Results: elastic constant C11, elastic constant C33 and Poisson's ratio of crystals of space group R3m

The table below lists the elastic constant C11, elastic constant C33 and Poisson's ratio of 16 crystals of space group R3m, as calculated with PET-MAD-S 1.6 in UPET 0.3.1.

| crystal | C11 (GPa) | C33 (GPa) | Poisson's ratio |
|---|---|---|---|
| VGe2Sb | 93.34 | 85.23 | 0.315 |
| In3Au2Pd | 89.61 | 96.35 | 0.469 |
| WSiC2 | 403.38 | 496.69 | 0.295 |
| ZnAlAsS | 124.01 | 136.58 | 0.267 |
| Ga2SbAs | 105.77 | 118.09 | 0.246 |
| LuCuPF | 216.11 | 156.27 | 0.282 |
| MgPbSeS | 96.06 | 103.81 | 0.262 |
| Al5Sb3As2 | 100.45 | 114.99 | 0.266 |
| Mg2BeCd4Se7 | 72.65 | 96.11 | 0.345 |
| Al2PN | 207.09 | 293.69 | 0.265 |
| AlInB2P4 | 160.37 | 251.55 | 0.266 |
| Cu2PBr | 67.72 | 124.53 | 0.386 |
| Hg5Se4S | 69.17 | 73.68 | 0.378 |
| In2AuSn2Sb | 64.57 | 88.67 | 0.377 |
| Sr2ZnPt | 65.72 | 46.53 | 0.305 |
| NbSi4C5 | 425.72 | 476.37 | 0.236 |

When the crystals are compared in pairs, the one with the higher elastic constant C11 usually has the lower Poisson's ratio. A counterexample is WSiC2, whose elastic constant C11 (403.38 GPa) is higher than that of MgPbSeS (96.06 GPa) but whose Poisson's ratio (0.295) is higher than the value for MgPbSeS (0.262). The Poisson's ratios range from 0.236 for NbSi4C5 to 0.469 for In3Au2Pd. Averaged over the 3 crystals that contain indium, the Poisson's ratio is 0.371. For the remaining crystals the mean is 0.296.